## Volume per atom, maximum zone-centre phonon frequency without LO shift, elastic constant C33 and elastic constant C11 of crystals that contain niobium

6 crystals that contain niobium listed. Their volume per atom, maximum zone-centre phonon frequency without LO shift, elastic constant C33 and elastic constant C11 were calculated with PET-OMat-S, run in UPET 0.3.1.

```
crystal	structure	volume per atom (Å³)	max. phonon at Γ, no LO shift (cm⁻¹)	C33 (GPa)	C11 (GPa)
NbMo5N6	P-3m1	10.22	555.20	754	514.0
Nb3Mo3CN5	P4mm	10.58	630.90	573	508.6
Nb2Cr2CN	P4mm	11.58	602.08	458	405.4
Ta3NbCo8	P3m1	12.65	356.99	353	372.6
Nb2Fe8WMo	P3m1	12.55	353.12	282	278.7
Nb8Cr	I4/mmm	17.60	203.42	240	235.2
```

Elastic constant C33 and elastic constant C11 give exactly the same ranking in this table. Largest value of elastic constant C11 is for NbMo5N6 (514.0 GPa). Smallest is for Nb8Cr (235.2 GPa). Mean elastic constant C11 for the 3 crystals that contain nitrogen: 476.0 GPa. For the rest: 295.5 GPa.